VASP 6.6.1 was used with PBE to calculate the volume per atom and density of 14 crystals of space group P-62m. The table gives the results. The mean atomic mass comes from the formula alone. No calculation is needed for it.

| crystal | volume per atom (Å³) | mean atomic mass (u) | density (g/cm³) |
|---|---|---|---|
| Li3F | 15.2 | 10.0 | 1.09 |
| Ti2BN3 | 13.5 | 24.8 | 3.04 |
| ZrO5 | 10.3 | 28.5 | 4.62 |
| Mg7Se | 23.5 | 31.1 | 2.20 |
| Ti3NO2 | 9.8 | 31.6 | 5.36 |
| Si5Se | 22.9 | 36.6 | 2.65 |
| Ti5C | 15.0 | 41.9 | 4.63 |
| Si5Sn | 17.4 | 43.2 | 4.13 |
| Cs2H3 | 39.4 | 53.8 | 2.27 |
| Mo4C3 | 12.2 | 60.0 | 8.18 |
| Si3Sn2 | 31.6 | 64.3 | 3.38 |
| LiPr3N2 | 22.7 | 76.3 | 5.59 |
| YSb5Se2 | 31.6 | 107.0 | 5.63 |
| Tb3YPb | 42.9 | 154.6 | 5.98 |

In most pairs of crystals, the one with the higher density also has the higher mean atomic mass. ZrO5 and Cs2H3 break the tendency. With 4.62 g/cm³, the density of ZrO5 is higher than the 2.27 g/cm³ of Cs2H3. Its mean atomic mass, 28.5 u, is lower than the 53.8 u of Cs2H3.

Compared with ZrO5, Cs2H3 has heavier atoms. It is nevertheless the less dense crystal. Its atoms are spread out more, at 39.4 Å³ per atom against 10.3 Å³. Density depends on mean atomic mass and volume per atom, and here the volume dominates. The density ranges from 1.09 g/cm³ for Li3F to 8.18 g/cm³ for Mo4C3. PBE tends to overestimate volumes a little. This makes the densities slightly low.